### Crystals that contain copper with their calculated volume per atom and shear modulus

Listed are 7 crystals that contain copper and their volume per atom and shear modulus. The calculations used PET-OMAD-S and were carried out in UPET 0.3.1.

```json
[
  {"crystal": "CuAu2Sn3 (Cmc2_1)", "volume per atom (Å³)": 21.105, "shear modulus (GPa)": 24},
  {"crystal": "Cu3PS4 (I-42m)", "volume per atom (Å³)": 16.745, "shear modulus (GPa)": 34},
  {"crystal": "Li2CuS2 (I-4)", "volume per atom (Å³)": 16.130, "shear modulus (GPa)": 18},
  {"crystal": "Al6Cu3Ir (P3m1)", "volume per atom (Å³)": 14.837, "shear modulus (GPa)": 65},
  {"crystal": "Al2CuPt (P-6m2)", "volume per atom (Å³)": 14.159, "shear modulus (GPa)": 47},
  {"crystal": "TiNbCu4 (Amm2)", "volume per atom (Å³)": 13.190, "shear modulus (GPa)": 41},
  {"crystal": "TiCu6Mo (Pmm2)", "volume per atom (Å³)": 12.417, "shear modulus (GPa)": 66}
]
```

Where the volume per atom is larger, the shear modulus is mostly lower. Not every crystal fits. Al6Cu3Ir has the larger volume per atom (14.837 Å³, against 13.190 Å³ for TiNbCu4) but the higher shear modulus (65 GPa, against 41 GPa). At one end of the volume per atom column stands CuAu2Sn3 with 21.105 Å³. At the other end stands TiCu6Mo with 12.417 Å³.